### Calculated density of states near the Fermi level and Fermi velocity for crystals of space group P6_3/mmc

The table lists 6 crystals of space group P6_3/mmc with their density of states near the Fermi level and Fermi velocity, calculated with r2SCAN in GPAW. All structures were taken after a relaxation with PBEsol. The formula alone fixes the mean atomic mass, so this column is not a calculated result.

| crystal | DOS within 0.2 eV of the Fermi level (states/eV per atom) | mean atomic mass (u) | mean Fermi velocity (×10⁵ m/s) |
|---|---|---|---|
| Ag | 0.26 | 107.87 | 14.37 |
| Au | 0.27 | 196.97 | 14.09 |
| NiSi | 0.42 | 43.39 | 7.79 |
| AlSb | 0.57 | 74.37 | 5.51 |
| FeSi | 0.72 | 41.97 | 3.95 |
| Pd | 2.06 | 106.42 | 2.37 |

Every crystal takes the opposite place in the order by density of states near the Fermi level to its place in the order by Fermi velocity. Of all entries, Ag has the highest Fermi velocity (14.37 ×10⁵ m/s) and Pd has the lowest (2.37 ×10⁵ m/s).